For 12 crystals with the cubic perovskite structure the table gives elastic constant C12, lattice parameter a, formation energy and elastic constant C11. The numbers were calculated with PBEsol, run in GPAW 26.7.0.

```json
[
  {"crystal": "CaSiO3", "C12 (GPa)": 156, "a (Å)": 3.59, "formation energy (eV/atom)": -2.9121, "C11 (GPa)": 379},
  {"crystal": "ZrSnO3", "C12 (GPa)": 91, "a (Å)": 4.12, "formation energy (eV/atom)": -2.3895, "C11 (GPa)": 328},
  {"crystal": "PbZrO3", "C12 (GPa)": 92, "a (Å)": 4.13, "formation energy (eV/atom)": -2.4946, "C11 (GPa)": 327},
  {"crystal": "BaVO3", "C12 (GPa)": 122, "a (Å)": 3.92, "formation energy (eV/atom)": -2.7421, "C11 (GPa)": 321},
  {"crystal": "AlInO3", "C12 (GPa)": 142, "a (Å)": 3.69, "formation energy (eV/atom)": -1.8780, "C11 (GPa)": 302},
  {"crystal": "BaSiO3", "C12 (GPa)": 152, "a (Å)": 3.79, "formation energy (eV/atom)": -2.6070, "C11 (GPa)": 292},
  {"crystal": "KNiF3", "C12 (GPa)": 48, "a (Å)": 4.00, "formation energy (eV/atom)": -2.1679, "C11 (GPa)": 164},
  {"crystal": "CsHfF3", "C12 (GPa)": 42, "a (Å)": 4.40, "formation energy (eV/atom)": -2.3571, "C11 (GPa)": 133},
  {"crystal": "CsCdCl3", "C12 (GPa)": 22, "a (Å)": 5.20, "formation energy (eV/atom)": -1.5497, "C11 (GPa)": 65},
  {"crystal": "CsPbCl3", "C12 (GPa)": 8, "a (Å)": 5.60, "formation energy (eV/atom)": -1.5578, "C11 (GPa)": 60},
  {"crystal": "CsGaCl3", "C12 (GPa)": 25, "a (Å)": 5.10, "formation energy (eV/atom)": -1.4712, "C11 (GPa)": 59},
  {"crystal": "CsCdI3", "C12 (GPa)": 14, "a (Å)": 5.89, "formation energy (eV/atom)": -1.1335, "C11 (GPa)": 42}
]
```

The highest formation energy belongs to CsCdI3, at -1.1335 eV/atom, and the lowest formation energy to CaSiO3, at -2.9121 eV/atom. On the whole, the crystals with a higher formation energy are the ones with a lower elastic constant C11.

Take ZrSnO3 and BaVO3: the formation energy is higher for ZrSnO3 (-2.3895 eV/atom against -2.7421 eV/atom), but the elastic constant C11 is higher (328 GPa against 321 GPa). A further case that does not fit is AlInO3 against CsHfF3. Here AlInO3 has the higher formation energy, -1.8780 eV/atom to -2.3571 eV/atom, but its elastic constant C11 is higher, 302 GPa to 133 GPa. For the 5 crystals that contain caesium, the mean formation energy comes to -1.6139 eV/atom. The others average -2.4559 eV/atom.